### Films that contain aluminium: computed maximum atomic spin moment, density of states near the Fermi level and work function

For 11 films that contain aluminium we compute the maximum atomic spin moment, density of states near the Fermi level and work function with PBE in CP2K. The table gives the values. The structures come from a prior relaxation with PBEsol.

```
crystal           crystal structure                     film  max. spin moment of an atom (μB)  DOS within 0.2 eV of the Fermi level (states/eV per atom)  work function (eV)
MgMn2AlGe2(001)                   –  12 Å, Mg at the surface                              2.18                                                       0.40                 3.7
AlGaCo(001)                       –   8 Å, Ga at the surface                              1.01                                                       0.42                 4.1
MnAlGe(001)                       –  12 Å, Al at the surface                              2.26                                                       0.43                 4.9
Al2Fe3Co5(110)                    –  10 Å, Al at the surface                              2.68                                                       0.49                 4.8
Al2Fe3Ni5(101)                    –  10 Å, Al at the surface                              2.68                                                       0.64                 4.6
AlFe3Co2(110)                P4/mmm                    3.9 Å                              2.88                                                       0.70                 4.5
AlFeCo(010)                       –   8 Å, Al at the surface                              2.45                                                       0.70                 4.5
TaMn2Al(110)                Heusler                    8.4 Å                              2.83                                                       0.84                 4.7
Y5Mn5Al3Ga2(100)                  –  10 Å, Ga at the surface                              3.28                                                       0.93                 3.6
AlCoRu(100)                    I4mm                    7.1 Å                              1.50                                                       0.93                 4.2
AlCo2Ir(010)                   Immm                    8.2 Å                              1.68                                                       0.95                 4.7
```

Comparing the maximum atomic spin moment with the density of states near the Fermi level, we see no consistent pattern. For the 6 crystals that contain cobalt, the mean maximum atomic spin moment is 2.03 μB, compared with 2.65 μB for the rest.